Computed density of states near the Fermi level and Fermi velocity for crystals that contain platinum

For 14 crystals that contain platinum, the density of states near the Fermi level and Fermi velocity were calculated with HSE06 in VASP. The results are given in the following table. The calculations were performed on structures that had been relaxed beforehand with r2SCAN. Unlike the other columns, the mean atomic mass derives from the chemical formula alone.

| crystal | mean atomic mass (u) | DOS within 0.2 eV of the Fermi level (states/eV per atom) | mean Fermi velocity (×10⁵ m/s) |
|---|---|---|---|
| PtS (wurtzite) | 113.6 | 0.6 | 5.7 |
| PtS (rock salt) | 113.6 | 0.4 | 13.6 |
| PtS (zinc blende) | 113.6 | 0.7 | 7.8 |
| TiPt (Pmma) | 121.5 | 0.6 | 6.2 |
| TiPt (R-3m) | 121.5 | 0.8 | 5.0 |
| NbPt (Pmma) | 144.0 | 0.6 | 6.2 |
| PtRu (WC type) | 148.1 | 0.9 | 4.9 |
| PtRu (P4/mmm) | 148.1 | 0.9 | 7.2 |
| Pt2TeSe (P4/mmm) | 149.2 | 0.4 | 14.2 |
| AlPt3 (Cu3Au type) | 153.1 | 0.5 | 5.2 |
| PtTe (NiAs type) | 161.3 | 0.4 | 8.2 |
| TaPt (Pmma) | 188.0 | 0.5 | 8.0 |
| TaPt (P4/mmm) | 188.0 | 0.4 | 9.0 |
| AuPt3 (Cmmm) | 195.6 | 0.7 | 6.2 |

The highest Fermi velocity in the table belongs to Pt2TeSe (14.2 ×10⁵ m/s). The lowest belongs to PtRu (WC type) (4.9 ×10⁵ m/s). A tendency is apparent: where the Fermi velocity is higher, the density of states near the Fermi level is usually lower. One exception is PtS (zinc blende), compared with AlPt3. Although the Fermi velocity of PtS (zinc blende) is higher (7.8 ×10⁵ m/s against 5.2 ×10⁵ m/s), its density of states near the Fermi level (0.7 states/eV per atom) is higher than that of AlPt3 (0.5 states/eV per atom).